## Formation energy, lattice parameter a and band gap across crystals of space group P4/mmm that contain oxygen

We calculated the formation energy, lattice parameter a and band gap of 6 crystals of space group P4/mmm that contain oxygen. The method was PBE+D3(BJ)-ATM, and the runs were done in the unnamed code. Keep in mind that the mean atomic mass is not computed. It is fixed by the formula.

```json
[
  {"crystal": "ZrHfO4", "formation energy (eV/atom)": -3.437, "a (Å)": 3.5948, "mean atomic mass (u)": 55.62, "band gap (eV)": 3.339},
  {"crystal": "Ba2ZrHfO6", "formation energy (eV/atom)": -3.392, "a (Å)": 4.1957, "mean atomic mass (u)": 64.04, "band gap (eV)": 3.332},
  {"crystal": "Ba2ZrSnO6", "formation energy (eV/atom)": -2.842, "a (Å)": 4.1907, "mean atomic mass (u)": 58.06, "band gap (eV)": 2.232},
  {"crystal": "ZrTiO4", "formation energy (eV/atom)": -3.076, "a (Å)": 3.5041, "mean atomic mass (u)": 33.85, "band gap (eV)": 1.396},
  {"crystal": "ZrNbO4", "formation energy (eV/atom)": -2.857, "a (Å)": 3.5707, "mean atomic mass (u)": 41.35, "band gap (eV)": 0.000},
  {"crystal": "ZrSiO4", "formation energy (eV/atom)": -2.339, "a (Å)": 3.4240, "mean atomic mass (u)": 30.55, "band gap (eV)": 0.000}
]
```

In this table the order by mean atomic mass is the order by lattice parameter a. There is no exception.